Below are mean nearest-neighbour distance and minimum optical phonon frequency for 10 crystals that contain zinc. These are calculated values, obtained with WC in SIESTA. Mean atomic mass comes from the chemical formula, not from the calculations.

| crystal | structure | mean nearest-neighbour distance (Å) | min. optical phonon at Γ (cm⁻¹) | mean atomic mass (u) |
|---|---|---|---|---|
| ZnPbS2 | R-3m | 2.6579 | 78.14 | 84.2 |
| ZnSiO3 | R32 | 1.8407 | 62.57 | 28.3 |
| MgZn2Se3 | I-4m2 | 2.4885 | 53.64 | 65.3 |
| MgZnTeSe | Pmm2 | 2.5763 | 49.91 | 74.1 |
| MgZnSe2 | Pmn2_1 | 2.4927 | 48.74 | 61.9 |
| Zn3Be2Se2S3 | R3m | 2.2740 | 47.42 | 46.8 |
| ZnCdO2 | P3m1 | 2.0433 | 37.69 | 52.4 |
| Zn2TeSe | P4/mmm | 2.7604 | 36.13 | 84.3 |
| Zn3PbTe4 | P-43m | 2.7150 | 30.31 | 114.2 |
| LaZn3C2 | P6/mmm | 2.3858 | −311.10 | 59.8 |

No clear link between the minimum optical phonon frequency and the mean atomic mass is seen here. Of all crystals listed, ZnPbS2 has the highest minimum optical phonon frequency (78.14 cm⁻¹) and LaZn3C2 the lowest (−311.10 cm⁻¹). Phonon frequencies are listed in the table. Any negative value denotes an imaginary frequency. This indicates that the structure is unstable in its present form.